### A table of calculated lattice parameter a, maximum zone-centre phonon frequency without LO shift and degree of spin polarisation near the Fermi level for crystals with the half-Heusler structure

We calculated the lattice parameter a, maximum zone-centre phonon frequency without LO shift and degree of spin polarisation near the Fermi level of 9 crystals with the half-Heusler structure with PBE, using GPAW, and collected the results in the table below.

\begin{tabular}{lrrr}
\hline
crystal & a (Å) & max. phonon at Γ, no LO shift (cm⁻¹) & degree of spin polarisation (\%) \\
\hline
MnAuSn & 6.3697 & 154 & 38.31 \\
TiFeSn & 6.0374 & 235 & 6.69 \\
MnAuSi & 6.0150 & 226 & 92.98 \\
TiFeSb & 5.9610 & 248 & 72.97 \\
PdMoSi & 5.9255 & 241 & 55.51 \\
MnNiSb & 5.9014 & 228 & 96.05 \\
MnPtSi & 5.8176 & 260 & 38.80 \\
CoMoSi & 5.5514 & 321 & 54.97 \\
TiFeP & 5.4976 & 293 & 51.71 \\
\hline
\end{tabular}

Of the crystals listed, MnNiSb had the highest degree of spin polarisation near the Fermi level (96.05 %) and TiFeSn the lowest (6.69 %). The lattice parameter a and the degree of spin polarisation near the Fermi level did not follow each other in any evident way. The crystals TiFeSn and MnAuSi had nearly the same lattice parameter a (6.0374 Å and 6.0150 Å) but clearly different values of degree of spin polarisation near the Fermi level (6.69 % and 92.98 %).